**Gap between filled and empty levels and maximum atomic spin moment for a set of point defects in crystals that contain yttrium**

We calculated the gap between filled and empty levels and maximum atomic spin moment of 10 point defects in crystals that contain yttrium with HSE06@PBE, using GPAW 26.7.0. The results are collected in the table. Before these calculations, all structures were relaxed with r2SCAN.

| crystal | crystal structure | defect | gap between filled and empty levels (eV) | max. spin moment of an atom (μB) |
|---|---|---|---|---|
| YClO | P4/nmm | N-doped, cell of 24 atoms | 1.95 | 0.3 |
| YTaGe2O8 | I-4m2 | Ge vacancy (site 2 of 2), cell of 35 atoms | 2.00 | 0.4 |
| Ba2YInTe5 | Cmc2_1 | Sb-doped, cell of 36 atoms | 0.65 | 0.2 |
| Y2TaNbO8 | C2 | 6.25% P | 1.54 | 0.3 |
| LaYTa2O8 | C2 | Ta vacancy (site 1 of 2), cell of 23 atoms | 2.17 | 0.3 |
| YAlO3 | R32 | Ge-doped, cell of 40 atoms | 1.22 | 0.2 |
| YTaO4 | P2/c | 12.5% N | 1.99 | 0.3 |
| Y2PF3 | Cmmm | C-doped, cell of 24 atoms | 1.79 | 0.2 |
| LuYTa2O8 | C2 | Mo-doped, cell of 24 atoms | 1.93 | 0.8 |
| Y2O3 | R-3c | Li interstitial, cell of 31 atoms | 1.06 | 0.1 |

Of the crystals in the table, the Ta vacancy in LaYTa2O8 has the largest gap between filled and empty levels (2.17 eV) and Sb-doped Ba2YInTe5 the smallest (0.65 eV). Crystals with a larger maximum atomic spin moment mostly have a larger gap between filled and empty levels as well. Compare Mo-doped LuYTa2O8 with the Ta vacancy in LaYTa2O8. The maximum atomic spin moment of Mo-doped LuYTa2O8 is larger (0.8 μB against 0.3 μB), while its gap between filled and empty levels is smaller (1.93 eV against 2.17 eV), contrary to the tendency. If we separate the 5 crystals that contain tantalum from the rest, their mean gap between filled and empty levels is 1.93 eV, against 1.33 eV for the rest.